The table lists the formation energy, lattice parameter a and band gap of 6 crystals of space group Pmm2 that contain arsenic. All values were calculated with PBE+D4 in CP2K.

| crystal | formation energy (eV/atom) | a (Å) | band gap (eV) |
|---|---|---|---|
| In6Sb3AsP2 | -0.09 | 4.4415 | 0.0 |
| Al2In2BiSbAs2 | -0.10 | 4.3866 | 0.0 |
| AlInSbAs | -0.16 | 4.3045 | 0.2 |
| Al2In2SbAs2P | -0.24 | 4.2051 | 0.5 |
| Al6Sb3AsP2 | -0.27 | 4.1374 | 0.9 |
| Ga6Sb3AsP2 | -0.19 | 4.1249 | 0.1 |

In most cases a higher formation energy goes with a larger lattice parameter a. This is a tendency, not a law. Not every pair fits. For Ga6Sb3AsP2 the formation energy is -0.19 eV/atom and the lattice parameter a is 4.1249 Å. For Al2In2SbAs2P they are -0.24 eV/atom and 4.2051 Å. The lattice parameter a of Ga6Sb3AsP2 is smaller, although its formation energy is higher.

The lattice parameter a is not monotonic in Al6Sb3AsP2 4.1374 Å, Ga6Sb3AsP2 4.1249 Å, In6Sb3AsP2 4.4415 Å, although only one element changes down the group. Of all entries, In6Sb3AsP2 has the largest lattice parameter a: 4.4415 Å. At the other end is Ga6Sb3AsP2, with 4.1249 Å.